**Table of transverse speed of sound, Young's modulus and formation energy for crystals that contain indium**

For 14 crystals that contain indium I give here the transverse speed of sound, Young's modulus and formation energy. The values come from my own calculations with PET-OMAD-S, run in UPET 0.3.1.

| crystal | transverse speed of sound (km/s) | Young's modulus (GPa) | formation energy (eV/atom) |
|---|---|---|---|
| GaInN2 (P4/nmm) | 3.3 | 224 | 0.055 |
| In2PN (P-4m2) | 2.6 | 103 | 0.026 |
| Al2In3Sb3N2 (Imm2) | 1.7 | 47 | -0.009 |
| Al3InAg4 (P-6m2) | 1.7 | 60 | -0.035 |
| AlIn3Sb4 (P-43m) | 2.0 | 56 | -0.081 |
| LuInCu2 (Heusler) | 1.9 | 98 | -0.285 |
| GaIn3Te3Se (Immm) | 1.7 | 51 | -0.294 |
| In2CdTe4 (I-4) | 1.5 | 35 | -0.321 |
| InCuSe2 (P3m1) | 1.8 | 50 | -0.350 |
| Al3InAs3P (Pmm2) | 2.9 | 86 | -0.387 |
| Al5GaInAs6P (Cm) | 2.9 | 89 | -0.390 |
| GaInB2N4 (I-4) | 4.8 | 358 | -0.555 |
| InMo3S3 (P6_3/m) | 2.1 | 67 | -0.562 |
| Li2GaInTe4 (I-4) | 1.6 | 31 | -0.579 |

The formation energy ranges from -0.579 eV/atom for Li2GaInTe4 to 0.055 eV/atom for GaInN2. In this table the formation energy and the Young's modulus show no clear relation. A near match in formation energy (-0.555 eV/atom for GaInB2N4, -0.562 eV/atom for InMo3S3) does not bring a match in Young's modulus, which is 358 GPa and 67 GPa respectively. A mean formation energy of -0.121 eV/atom for the 4 crystals that contain nitrogen stands against a mean of -0.328 eV/atom for all others.